# Table of work function, surface energy and net spin moment per atom for films with (010) faces that contain oxygen

Here we collect calculated work function, surface energy and net spin moment per atom for 9 films with (010) faces that contain oxygen. The calculations used PBE and were run in the unnamed plane-wave code.

<table>
<tr><th>crystal</th><th>crystal structure</th><th>film</th><th>work function (eV)</th><th>surface energy (J/m²)</th><th>net moment per atom (μB)</th></tr>
<tr><td>NaLaNi2O4(010)</td><td>Amm2</td><td>3.6 Å</td><td>2.572</td><td>0.540</td><td>0.053</td></tr>
<tr><td>TiVO4(010)</td><td>Pmn2_1</td><td>3.7 Å</td><td>4.779</td><td>0.397</td><td>0.150</td></tr>
<tr><td>Li2VO3(010)</td><td>Cc</td><td>12.7 Å</td><td>4.730</td><td>0.815</td><td>0.167</td></tr>
<tr><td>TiV3O8(010)</td><td>Immm</td><td>9.7 Å</td><td>5.604</td><td>0.355</td><td>0.250</td></tr>
<tr><td>TiRuO4(010)</td><td>Cmmm</td><td>6.7 Å</td><td>5.759</td><td>0.469</td><td>0.300</td></tr>
<tr><td>Li2CrO3(010)</td><td>Cc</td><td>12.7 Å</td><td>4.864</td><td>0.748</td><td>0.333</td></tr>
<tr><td>Na2CoSnO4(010)</td><td>C2/m</td><td>4.7 Å</td><td>4.157</td><td>0.930</td><td>0.455</td></tr>
<tr><td>La2CoRuO6(010)</td><td>P2_1/c</td><td>8.6 Å</td><td>4.110</td><td>1.063</td><td>0.500</td></tr>
<tr><td>Na2CoRuO4(010)</td><td>C2/m</td><td>7.6 Å</td><td>3.392</td><td>0.967</td><td>0.564</td></tr>
</table>

Crystals with a larger net spin moment per atom mostly have a higher surface energy as well, though this is a tendency and not a strict rule. Compare TiV3O8(010) with NaLaNi2O4(010). Although TiV3O8(010) has the larger net spin moment per atom (0.250 μB versus 0.053 μB), its surface energy of 0.355 J/m² is lower than the 0.540 J/m² of NaLaNi2O4(010). If we separate out the 3 crystals that contain cobalt, their mean net spin moment per atom comes to 0.506 μB, against 0.209 μB for the rest.